**Films that contain germanium: electron affinity and band gap**

This table gives calculated values of the electron affinity and band gap for 9 films that contain germanium, with every calculation done in GPAW with local orbitals at the PBEsol level. For the structures, I used geometries that had been relaxed earlier with r2SCAN.

```
crystal           crystal structure             film  electron affinity (eV)  band gap (eV)
Ge2BiSbTe5(010)                  Cm            9.1 Å                    4.35           0.16
Si2Ge2SnC(11-20)               P3m1            3.8 Å                    4.25           0.62
CdGeP2(110)                   I-42d            6.1 Å                    4.74           0.63
Sc2GeTe4(100)                 I-4m2            5.8 Å                    4.21           0.83
Si2GeSnC2(11-20)               P3m1            3.5 Å                    4.08           0.90
SiGeSn2(11-20)                 P3m1  8.4 Å, H-capped                    3.43           0.98
MgGeP2(110)                   I-42d            8.2 Å                    4.36           1.02
GeSn(10-10)                wurtzite  3.7 Å, H-capped                    3.29           1.41
SiGe(100)                      Ama2  3.9 Å, H-capped                    2.74           2.14
```

The electron affinity ranges from 2.74 eV for SiGe(100), which has the smallest electron affinity, up to 4.74 eV for CdGeP2(110), which has the largest electron affinity. In most cases, the crystals with a larger band gap are the ones whose electron affinity is smaller, so the two properties tend to change in opposite directions.

An example that breaks the trend is MgGeP2(110), whose band gap of 1.02 eV is larger than the 0.83 eV of Sc2GeTe4(100), but whose electron affinity of 4.36 eV is larger than the 4.21 eV of Sc2GeTe4(100). The crystals CdGeP2(110) and Ge2BiSbTe5(010) break the pattern as well, since CdGeP2(110) combines the larger band gap of the two (0.63 eV vs. 0.16 eV) with a larger electron affinity (4.74 eV vs. 4.35 eV). Taking only the 4 crystals that contain silicon, the mean electron affinity is 3.62 eV, while for the remaining crystals it is 4.19 eV.